For 11 crystals that contain silicon, the table gives the densities of states near the Fermi level obtained from PW91 calculations in Quantum ESPRESSO 7.5. The crystal structures had been relaxed with PBEsol before these calculations. Mean atomic masses in the table follow directly from the formulas and are not results of the calculations.

```
crystal,mean atomic mass (u),DOS within 0.2 eV of the Fermi level (states/eV per atom)
MoSi4C5 (P3m1),26.83,0.16
ZrTiSi2 (P2_1/m),48.82,0.29
ZrSi2 (Fddd),49.13,0.34
HfTi2VSi4 (Pmm2),54.69,0.55
ZrSi (Pnma),59.65,0.26
HfTiSi2 (P2_1/m),70.63,0.27
Lu2Sc2Si3 (P-6m2),74.87,0.78
HfSi (Pnma),103.29,0.21
PtSi (Pnma),111.58,0.23
Pt2SiGe (Pmc2_1),122.72,0.23
La2HgSi2Pb (Imm2),123.63,0.39
```

The density of states near the Fermi level ranges from 0.16 states/eV per atom for MoSi4C5 to 0.78 states/eV per atom for Lu2Sc2Si3. Between the density of states near the Fermi level and the mean atomic mass, no clear relation can be seen in these results.